Each row of the table is one of 11 crystals of space group I-4m2. The columns give the c-axis lattice thermal conductivity at 300 K, maximum zone-centre phonon frequency without LO shift and lattice parameter a. All entries were obtained with PET-OMat-S+D3(BJ) in UPET 0.3.1.

```
crystal     c-axis lattice thermal conductivity at 300 K (W/(m K))  max. phonon at Γ, no LO shift (cm⁻¹)  a (Å)
Ga3As2P                                                       22.2                                   348   3.96
NbAlO4                                                         7.9                                   701   3.82
Al2BAsP2                                                      16.9                                   643   3.63
Al2GaP2N                                                      20.4                                   513   3.62
MgZn2Te2Se                                                     4.9                                   306   4.26
NbGaO4                                                         1.9                                   663   3.84
Ga3SbAs2                                                      14.3                                   251   4.13
Al2GaAsP2                                                     32.2                                   445   3.90
Mg3TeSe2                                                       4.7                                   313   4.31
Al2InAsP2                                                     19.6                                   425   4.00
Zn2HgTe2Se                                                     0.8                                   192   4.30
```

The maximum zone-centre phonon frequency without LO shift and the lattice parameter a tend to move in opposite directions. This holds for most entries. NbAlO4 does not fit this pattern when set beside Al2GaP2N. Its maximum zone-centre phonon frequency without LO shift is higher, 701 cm⁻¹ against 513 cm⁻¹. Its lattice parameter a is larger, 3.82 Å against 3.62 Å. The highest maximum zone-centre phonon frequency without LO shift in the table belongs to NbAlO4, with 701 cm⁻¹. The lowest belongs to Zn2HgTe2Se, with 192 cm⁻¹.